# Formation energy and lattice parameter a for a set of crystals of the NiAs type

Calculations with PET-MAD-S 1.6 in UPET provided the formation energy and lattice parameter a of 11 crystals of the NiAs type, which are summarized in the table below. The mean atomic mass requires no calculation of the crystal. It is obtained from the formula alone.

| crystal | formation energy (eV/atom) | mean atomic mass (u) | a (Å) |
|---|---|---|---|
| BAs | 1.102 | 42.9 | 3.2144 |
| GeS | -0.118 | 52.3 | 3.7518 |
| PdS | -0.278 | 69.2 | 3.6126 |
| InP | -0.010 | 72.9 | 3.8585 |
| GeSn | 0.332 | 95.7 | 4.0565 |
| AgSn | 0.108 | 113.3 | 4.3853 |
| ZnPt | -0.396 | 130.2 | 3.7116 |
| LaTe | -1.764 | 133.3 | 4.5011 |
| AuSn | -0.120 | 157.8 | 4.3507 |
| LaBi | -1.145 | 173.9 | 4.5698 |
| PtPb | -0.300 | 201.1 | 4.3380 |

The formation energy and the mean atomic mass tend to move in opposite directions: a higher formation energy usually comes with a lower mean atomic mass. Against this trend, GeSn has a higher formation energy than GeS (0.332 eV/atom versus -0.118 eV/atom), and still the mean atomic mass of GeSn is higher: 95.7 u against 52.3 u. The same kind of deviation is seen between AgSn and PdS. The formation energy of AgSn is higher than that of PdS (0.108 eV/atom and -0.278 eV/atom), and yet the mean atomic mass of AgSn is higher, at 113.3 u against 69.2 u. The highest formation energy in the table belongs to BAs, at 1.102 eV/atom, and the lowest to LaTe, at -1.764 eV/atom.